Crystals of two elements: effective electron mass and band gap

For 11 crystals of two elements, the effective electron mass and band gap were calculated with PBEsol using VASP, and the results are given below.

```
crystal	structure	electron mass (mₑ)	band gap (eV)
ZrS2	P4_2/nmc	0.150	0.7
CdF2	rutile	0.421	2.7
CaS	P6_3/mmc	0.549	2.6
ZnTe	P6_422	0.055	0.5
InF3	Pnma	0.358	3.0
Cs2O	antifluorite	0.328	1.8
K2O	antifluorite	0.388	1.8
SrO	CsCl type	0.485	2.7
Na3P	P6_3/mmc	0.076	0.4
Ca3P2	P-3m1	0.590	0.9
PbF2	P2_12_12_1	0.725	4.1
```

PbF2 has the largest effective electron mass in the table, 0.725 mₑ, and ZnTe has the smallest, 0.055 mₑ. Crystals with a larger band gap mostly have a larger effective electron mass as well. The tendency does not hold for InF3 and Ca3P2. Although the band gap of InF3 is larger (3.0 eV against 0.9 eV), its effective electron mass is smaller (0.358 mₑ against 0.590 mₑ).